The mean nearest-neighbour distance and density of 11 crystals of space group P4/mbm appear in the table that follows. They come from calculations with LDA, carried out in VASP. The mean atomic mass listed here is fixed by the formula and is not part of the computed data.

```
crystal,mean nearest-neighbour distance (Å),density (g/cm³),mean atomic mass (u)
Hf3Si2,2.5863,11.4,118.3
WSe3,2.2920,5.4,105.2
La3Si2,2.8534,6.0,94.6
Zr3Si2,2.6143,6.1,66.0
Sc2Ni2Sn,2.5807,6.8,65.2
NaTaO3,2.0667,7.2,50.4
Sr2ZrRuO6,2.1003,6.2,46.4
SrNbO3,2.1279,6.0,45.7
LaB4,1.9488,5.6,36.4
NaNbO3,2.0618,4.7,32.8
YB4,1.8780,4.5,26.4
```

Crystals with a higher mean atomic mass tend, on the whole, to have a larger mean nearest-neighbour distance as well. This does not hold for every pair. Although the mean atomic mass of Hf3Si2 (118.3 u) is higher than that of La3Si2 (94.6 u), the mean nearest-neighbour distance of Hf3Si2 is smaller: 2.5863 Å against 2.8534 Å. A further case runs against the trend. For WSe3 the mean atomic mass is 105.2 u and for Zr3Si2 it is 66.0 u, so WSe3 has the higher mean atomic mass. Even so, the mean nearest-neighbour distance of WSe3, 2.2920 Å, is smaller than the 2.6143 Å of Zr3Si2. At one end of the range of mean nearest-neighbour distances stands La3Si2, with 2.8534 Å. At the other end is YB4, with 1.8780 Å.

It is usual for LDA to give slightly smaller volumes than those measured, so the densities it gives are slightly high.